### Effective hole mass, density and effective electron mass: results for crystals that contain titanium

Calculations with PBEsol in VASP gave effective hole mass, density and effective electron mass for 9 crystals that contain titanium, as tabulated below.

| crystal | structure | hole mass (mₑ) | density (g/cm³) | electron mass (mₑ) |
|---|---|---|---|---|
| LaTiNO2 | Pmma | 0.42 | 6.41 | 0.532 |
| Ti2Pb3O7 | I4/mmm | 0.44 | 8.75 | 0.653 |
| ZrTi3Ni4Sn4 | P-43m | 0.85 | 7.54 | 0.672 |
| RbScTi2O6 | I-42m | 1.07 | 4.78 | 1.284 |
| TiCdB2O6 | R-3 | 1.08 | 4.58 | 2.086 |
| Sr3TiSnO7 | I4mm | 1.39 | 5.55 | 0.642 |
| Li2TiGeO5 | P4/nmm | 1.51 | 3.69 | 2.401 |
| Ca2TiSnO6 | Pmm2 | 1.59 | 4.54 | 1.753 |
| TiHgO3 | R-3c | 3.52 | 8.66 | 0.417 |

The table shows a tendency for density to be lower where effective electron mass is larger. Ti2Pb3O7 and LaTiNO2 do not fit this pattern. Effective electron mass is larger for Ti2Pb3O7 (0.653 mₑ against 0.532 mₑ), while its density is higher (8.75 g/cm³ against 6.41 g/cm³). Density is highest for Ti2Pb3O7 (8.75 g/cm³) and lowest for Li2TiGeO5 (3.69 g/cm³).